Calculated Fermi velocity and degree of spin polarisation near the Fermi level of crystals of space group P4/mmm that contain oxygen

For 15 crystals of space group P4/mmm that contain oxygen we collect here the Fermi velocity and degree of spin polarisation near the Fermi level, obtained from calculations with PBEsol in VASP 6.6.1. The mean atomic mass column needs no calculation, since it is fixed by the formula of each crystal.

```
crystal  mean Fermi velocity (×10⁵ m/s)  degree of spin polarisation (%)  mean atomic mass (u)
RbVO2                               1.5                            100.0                 42.10
KVO2                                1.9                             99.9                 30.51
CdCoO2                              1.0                             95.7                 50.84
CaCoO2                              2.8                             73.0                 32.75
CsVO2                               2.2                             71.5                 53.96
SrCrO2                              2.2                             71.1                 42.90
CaMnO2                              2.7                             61.9                 31.75
SrNiO2                              2.4                             58.6                 44.58
FeNiO2                              1.8                             58.0                 36.63
LiVO2                               3.6                             57.2                 22.47
LiCoO2                              3.1                             55.7                 24.47
MgCrO2                              2.8                             55.2                 27.07
CaCrO2                              2.3                             54.8                 31.02
MgMnO2                              3.3                             42.4                 27.81
Ni2SeO                              4.5                              5.9                 53.09
```

Of the crystals in the table, RbVO2 has the highest degree of spin polarisation near the Fermi level, at 100.0 %, and Ni2SeO the lowest, at 5.9 %. On the whole, the degree of spin polarisation near the Fermi level is lower in crystals whose Fermi velocity is higher, although not in every case. The tendency breaks down for CaCoO2 and FeNiO2: CaCoO2 has the higher Fermi velocity of the two (2.8 ×10⁵ m/s against 1.8 ×10⁵ m/s), yet its degree of spin polarisation near the Fermi level (73.0 %) is higher than that of FeNiO2 (58.0 %). The same kind of deviation appears for LiVO2 relative to CaCrO2. Here LiVO2 has the higher Fermi velocity, 3.6 ×10⁵ m/s against 2.3 ×10⁵ m/s, and yet a degree of spin polarisation near the Fermi level of 57.2 %, which is higher than the value of 54.8 % for CaCrO2. If we separate out the 3 crystals that contain nickel, their mean degree of spin polarisation near the Fermi level comes to 40.8 %, while the rest average 69.9 %.